### Table of mean nearest-neighbour distance and band gap for crystals of space group Fmm2

The following table gathers 16 crystals of space group Fmm2, together with their mean nearest-neighbour distance and band gap as calculated at the LDA level in CP2K 2026.2.

\begin{tabular}{lrr}
\hline
crystal & mean nearest-neighbour distance (Å) & band gap (eV) \\
\hline
SiGe4Sn3 & 2.48 & 0.000 \\
AlGa3As2P2 & 2.37 & 1.255 \\
B8AsN7 & 1.48 & 1.760 \\
B8SbN7 & 1.51 & 0.813 \\
In4Te2SeS & 2.81 & 0.000 \\
MgCu2SiSe2S2 & 2.25 & 1.149 \\
AlB3As2P2 & 2.04 & 0.603 \\
BSb & 2.11 & 0.000 \\
Si3CO8 & 1.50 & 6.575 \\
AlB2Sb3 & 2.18 & 0.000 \\
Al3BAs2P2 & 2.16 & 0.885 \\
Zn8SeS7 & 2.39 & 0.000 \\
Si3SnO8 & 1.62 & 3.806 \\
B8PN7 & 1.47 & 2.002 \\
ZrSi3O8 & 1.63 & 4.976 \\
AlB2As3 & 1.99 & 0.000 \\
\hline
\end{tabular}

The series B8PN7 2.002 eV, B8AsN7 1.760 eV, B8SbN7 0.813 eV shows what happens when one element moves down its group: the band gap falls with every step. As a rule, though not without exceptions, the crystals whose band gap is larger are those whose mean nearest-neighbour distance is smaller. Not every pair follows the trend. Compare AlGa3As2P2 and AlB2As3: the band gap is 1.255 eV for AlGa3As2P2 and 0.000 eV for AlB2As3, while the mean nearest-neighbour distance is 2.37 Å and 1.99 Å, so here the mean nearest-neighbour distance is larger for the crystal whose band gap is larger. For the 3 crystals in the table that contain oxygen, the band gap averages 5.119 eV. The other crystals have a mean band gap of 0.651 eV.